# Mean nearest-neighbour distance, lattice parameter c and density of crystals of space group R-3c that contain oxygen, calculated values

Using VASP 6.6.1 at the r2SCAN+rVV10 level, I obtained the mean nearest-neighbour distance, lattice parameter c and density of 10 crystals of space group R-3c that contain oxygen, as listed below. The mean atomic mass is not a result of my calculations. It follows directly from the formula.

| crystal | mean nearest-neighbour distance (Å) | c (Å) | mean atomic mass (u) | density (g/cm³) |
|---|---|---|---|---|
| B2O3 | 1.3676 | 17.497 | 14 | 2.41 |
| Sc2O3 | 2.0674 | 14.221 | 28 | 3.91 |
| AlGaO3 | 1.8418 | 12.976 | 29 | 5.26 |
| V2O3 | 1.9675 | 14.000 | 30 | 4.99 |
| YAlO3 | 1.9545 | 12.600 | 33 | 5.43 |
| LaAlO3 | 2.0214 | 13.070 | 43 | 6.57 |
| Y2O3 | 2.2309 | 15.009 | 45 | 5.19 |
| LaGaO3 | 2.0621 | 13.319 | 51 | 7.27 |
| In2O3 | 2.1279 | 14.519 | 56 | 7.25 |
| TaAgO3 | 2.0743 | 13.747 | 67 | 9.29 |

Among these crystals, the density of TaAgO3 is highest, at 9.29 g/cm³, while that of B2O3 is lowest, at 2.41 g/cm³. In most cases, the crystal with the higher density also has the higher mean atomic mass. Not every pair follows this. For YAlO3 the density is 5.43 g/cm³ and for Y2O3 it is 5.19 g/cm³, so YAlO3 has the higher density, yet the mean atomic mass of YAlO3, 33 u, is lower than that of Y2O3, 45 u. The volume per atom explains this. For Y2O3 it is 14.5 Å³, for YAlO3 only 10.0 Å³, which outweighs the heavier atoms of Y2O3 and makes Y2O3 the less dense crystal.